The table lists the calculated band gap and effective hole mass of 9 crystals of space group P3m1, obtained with revTPSS in VASP 6.6.1. Before the calculations, each structure was relaxed with r2SCAN. Mean atomic masses are taken from the formulas, not from the calculations.

```
crystal	band gap (eV)	hole mass (mₑ)	mean atomic mass (u)
ZnPb2Te2Se	0.561	0.574	135.7
Cd4Pb2Se3S3	1.407	0.884	99.8
Zn2Cd4Se3S3	0.922	0.328	76.1
Mn2Cd4Se3S3	0.344	0.361	74.4
Mg2Cd4Se3S3	1.295	0.446	69.3
HfSiC2	0.838	0.633	57.6
Si2GePbO8	1.559	2.729	38.7
ZrSiC2	0.319	0.282	35.8
TiSi2GeO8	4.567	1.886	25.4
```

Crystals with a larger band gap tend to have a larger effective hole mass. Zn2Cd4Se3S3 runs against this tendency: its band gap is larger than that of ZnPb2Te2Se (0.922 eV vs. 0.561 eV), but its effective hole mass is smaller (0.328 mₑ vs. 0.574 mₑ). TiSi2GeO8 has the largest band gap in the table (4.567 eV), and ZrSiC2 has the smallest band gap (0.319 eV).